**Crystals that contain ruthenium: densities of states near the Fermi level**

For 15 crystals that contain ruthenium, the densities of states near the Fermi level were calculated with LDA, using SIESTA. The results are given in the following table. The calculations used structures that had previously been relaxed with PBEsol. The mean atomic mass given in the table was not a result of the calculations but followed directly from the chemical formula.

```
crystal,structure,DOS within 0.2 eV of the Fermi level (states/eV per atom),mean atomic mass (u)
Co3NiPtRu5,P4mm,1.369,93.59
AgRu,P4/mmm,1.384,104.47
TiTaCoRu,P4mm,1.149,97.20
NiRuSi4,R-3m,0.342,45.35
Ru4SiGe,P-6m2,1.468,84.17
Pd2IrRuGe2,P-6m2,0.725,108.56
CoRu3,C2/m,1.049,90.54
Ag3Ru7,P-6m2,0.683,103.11
HfRuSn2O6,I4/m,0.452,61.30
CoRu,Pm,1.395,80.00
AlCoRu,Cmcm,1.088,62.33
TiNbRu4,F-43m,1.176,90.84
RhRu,C2,0.939,101.99
Ir3Ru7,P-6m2,0.843,128.42
RuPbO3,cubic perovskite,0.785,71.25
```

For these crystals, the mean atomic mass was not a useful guide to the density of states near the Fermi level, as the two showed no clear relation. Among the crystals in the table, 5 contain cobalt. Their mean density of states near the Fermi level was 1.210 states/eV per atom, while that of the others was 0.880 states/eV per atom. The crystals AgRu and Ag3Ru7 had nearly the same mean atomic mass (104.47 u and 103.11 u) but clearly different values of density of states near the Fermi level (1.384 states/eV per atom and 0.683 states/eV per atom).

The calculations gave no indication of whether every crystal considered could be synthesized. Some were known only as hypothetical structures.